Calculated values (r2SCAN+D3(BJ)-ATM, the unnamed code) of the ionisation energy, minimum direct gap, electron affinity and mean nearest-neighbour distance are tabulated for 9 films that contain scandium.

| crystal | crystal structure | film | ionisation energy (eV) | minimum direct gap (eV) | electron affinity (eV) | mean nearest-neighbour distance (Å) |
|---|---|---|---|---|---|---|
| ScHfTaO6(100) | P4_2nm | 4.8 Å | 8.03 | 4.6 | 3.52 | 1.912 |
| Sc6TeO12(11-20) | R-3 | 9.2 Å | 5.46 | 3.8 | 1.66 | 1.962 |
| ScInN2(11-20) | P3m1 | 3.6 Å | 4.61 | 2.0 | 2.79 | 2.022 |
| Y2ScInN4(010) | C2/m | 6.7 Å | 3.76 | 1.2 | 2.60 | 2.142 |
| YSc4GaN6(110) | – | 9 Å, Ga at the surface | 4.40 | 0.8 | 3.62 | 2.163 |
| ScN(001) | rock salt | 6.8 Å | 3.61 | 0.5 | 3.08 | 2.193 |
| Sc3InN4(110) | P4/mmm | 11.4 Å | 4.04 | 1.2 | 2.79 | 2.211 |
| YSc4InN6(110) | – | 9 Å, In at the surface | 4.24 | 0.9 | 3.37 | 2.227 |
| YScInN3(010) | Imm2 | 9.5 Å | 3.93 | 1.8 | 2.29 | 2.267 |

YScInN3(010) has the largest mean nearest-neighbour distance (2.267 Å) and ScHfTaO6(100) the smallest mean nearest-neighbour distance (1.912 Å). A larger mean nearest-neighbour distance tends to go with a lower ionisation energy, though not in every case. YSc4InN6(110) and Y2ScInN4(010) run against this. YSc4InN6(110) has the larger mean nearest-neighbour distance (2.227 Å against 2.142 Å), but its ionisation energy, 4.24 eV, is higher than the 3.76 eV of Y2ScInN4(010).